### Calculated values of mean nearest-neighbour distance, band gap and formation energy for crystals that contain strontium

Using VASP 6.6.1, PBEsol calculations were carried out for 15 crystals that contain strontium. The table holds their calculated mean nearest-neighbour distance, band gap and formation energy. The mean atomic mass in the table was not a calculated result but followed from the formula.

\begin{tabular}{lrrrrr}
\hline
crystal & structure & mean nearest-neighbour distance (Å) & band gap (eV) & mean atomic mass (u) & formation energy (eV/atom) \\
\hline
SrMg2Tl & P4/mmm & 3.224 & 0.000 & 85.2 & -0.098 \\
SrCdF4 & P4/mmm & 2.390 & 3.953 & 46.0 & -3.046 \\
BaSrHf2Pt4Bi4 & R3m & 2.780 & 0.000 & 183.2 & -0.724 \\
SrCa3 & Cu3Au type & 3.939 & 0.000 & 52.0 & 0.013 \\
BaSrSb6 & P4/mmm & 3.412 & 0.000 & 119.4 & -0.452 \\
Sr2VReO6 & Fm-3m & 2.088 & 0.000 & 50.8 & -2.529 \\
Sr2N & R-3m & 2.582 & 0.000 & 63.1 & -0.644 \\
Sr2CdPdO4 & P4/mmm & 2.133 & 0.000 & 57.3 & -1.600 \\
SrTiO3 & Amm2 & 2.068 & 1.879 & 36.7 & -3.285 \\
Sr2ZrHfO6 & Pmm2 & 2.166 & 3.485 & 54.1 & -3.418 \\
SrCa3O4 & Pm-3m & 2.441 & 3.227 & 34.0 & -2.968 \\
Sr5Br8Cl2 & P4/n & 3.034 & 4.474 & 76.5 & -2.353 \\
BaSr2Zr3O9 & P-3m1 & 2.235 & 3.234 & 48.7 & -3.382 \\
Sr2RuBiO6 & P4/mmm & 2.168 & 0.000 & 58.1 & -1.773 \\
Sr3Fe2Br2O5 & I4/mmm & 2.284 & 0.000 & 51.2 & -2.157 \\
\hline
\end{tabular}

Where the formation energy was higher, the mean nearest-neighbour distance was usually larger too. An exception appeared between Sr2CdPdO4 and SrCdF4. The formation energy was -1.600 eV/atom for Sr2CdPdO4 and -3.046 eV/atom for SrCdF4, but the mean nearest-neighbour distance was 2.133 Å and 2.390 Å, so the mean nearest-neighbour distance of Sr2CdPdO4 was smaller.